## Elemental crystals: density of states near the Fermi level and Fermi velocity

The table below contains 14 elemental crystals. For each of them it gives the density of states near the Fermi level and Fermi velocity, which were calculated with WC using FLEUR MaX-R8.1. The geometries were not relaxed with the method used for the values here, but with r2SCAN.

| crystal | structure | DOS within 0.2 eV of the Fermi level (states/eV per atom) | mean Fermi velocity (×10⁵ m/s) |
|---|---|---|---|
| W | bcc | 0.47 | 7.962 |
| Cs | bcc | 1.29 | 5.576 |
| Sn | hcp | 0.53 | 12.063 |
| Ba | fcc | 1.67 | 2.343 |
| Mo | fcc | 1.27 | 5.402 |
| Sr | bcc | 1.40 | 2.581 |
| Ta | fcc | 1.24 | 5.572 |
| La | hcp | 2.05 | 3.244 |
| Ir | I4/mmm | 1.19 | 6.554 |
| Cd | hcp | 0.22 | 14.104 |
| Sn | I4/mmm | 0.53 | 15.010 |
| Zr | fcc | 1.53 | 4.765 |
| Al | fcc | 0.38 | 14.723 |
| Pd | bcc | 1.29 | 4.770 |

- In most cases, a crystal whose density of states near the Fermi level is higher has a Fermi velocity that is lower, although there are exceptions.
- Compare Sn (I4/mmm) with Cd. Although Sn (I4/mmm) has the higher density of states near the Fermi level (0.53 states/eV per atom, against 0.22 states/eV per atom for Cd), its Fermi velocity of 15.010 ×10⁵ m/s is higher than the 14.104 ×10⁵ m/s of Cd.
- The highest Fermi velocity in the table belongs to Sn (I4/mmm), at 15.010 ×10⁵ m/s. The lowest belongs to Ba, at 2.343 ×10⁵ m/s.